Calculations with LDA in CP2K supplied the electron affinity, band gap and ionisation energy for the 7 sheets that contain antimony listed here. Relaxation of the crystal structures preceded these calculations and was carried out with r2SCAN+D3(BJ).

| crystal | form | electron affinity (eV) | band gap (eV) | ionisation energy (eV) |
|---|---|---|---|---|
| Sb6Te7Se2 | 2 layers | 4.71 | 0.46 | 5.16 |
| BiSb5Te9 | 2 layers | 4.65 | 0.46 | 5.11 |
| SbBr3 | 4 layers | 4.38 | 2.59 | 6.97 |
| In2Bi2Sb2Te9 | 2 layers | 5.02 | 0.26 | 5.28 |
| Bi5SbTe9 | single layer | 4.68 | 0.77 | 5.45 |
| Bi2Sb2Te5Se | single layer | 4.73 | 0.67 | 5.40 |
| Bi3SbTe6 | 2 layers | 4.71 | 0.57 | 5.28 |

Among these crystals, SbBr3 has the largest band gap, at 2.59 eV, and In2Bi2Sb2Te9 the smallest, at 0.26 eV. As a rule, though not without exceptions, the ionisation energy rises with the band gap. One departure from the rule concerns Sb6Te7Se2 and In2Bi2Sb2Te9. Although Sb6Te7Se2 has the larger band gap (0.46 eV, compared with 0.26 eV), its ionisation energy of 5.16 eV is lower than the 5.28 eV of In2Bi2Sb2Te9.